Maximum shift of a host atom and gap between filled and empty levels for a set of point defects in crystals that contain tellurium

The maximum shift of a host atom and gap between filled and empty levels shown below were computed for 7 point defects in crystals that contain tellurium using PBE in VASP.

| crystal | crystal structure | defect | max. shift of a host atom (Å) | gap between filled and empty levels (eV) |
|---|---|---|---|---|
| RbFeTe2 | C2/c | Rb vacancy, cell of 31 atoms | 0.2 | 0.0 |
| KNaTe | Pnma | K interstitial, cell of 25 atoms | 0.8 | 0.0 |
| Hg6TeSe2S3 | P3m1 | S vacancy (site 3 of 3), cell of 35 atoms | 1.7 | 0.0 |
| GeSb4Te7 | P-3m1 | Te vacancy (site 3 of 4), cell of 35 atoms | 0.1 | 0.2 |
| GeSb2Te2Se2 | – | Se vacancy (6-fold site), sheet, cell of 27 atoms | 0.2 | 0.3 |
| Cd5HgTe6 | P3m1 | Te vacancy (site 5 of 6), cell of 35 atoms | 1.3 | 0.5 |
| Mg2Cd3Te5 | R3m | Te vacancy (site 2 of 5), cell of 29 atoms | 1.1 | 1.0 |

For these crystals, the maximum shift of a host atom and the gap between filled and empty levels appear to vary independently of one another.